For 8 crystals of space group P4/nmm, shear modulus and elastic constant C13 were calculated with SevenNet-l3i5 in SevenNet and are tabulated below.

```
crystal	shear modulus (GPa)	C13 (GPa)
CaZn2Ga2	15	49.18
CdPtPb	16	59.02
NaAlSi	15	20.20
ThAsTe	24	52.03
MgZn2SiO5	53	125.61
MgGaN	32	52.81
ThSeO	47	85.18
CaGaO	29	63.09
```

A mean shear modulus of 43 GPa holds for the 3 crystals that contain oxygen, compared with 20 GPa for the others. A higher elastic constant C13 tends to go with a higher shear modulus. One departure: CdPtPb exceeds ThAsTe in elastic constant C13 (59.02 GPa against 52.03 GPa), while its shear modulus of 16 GPa is lower than the 24 GPa of ThAsTe.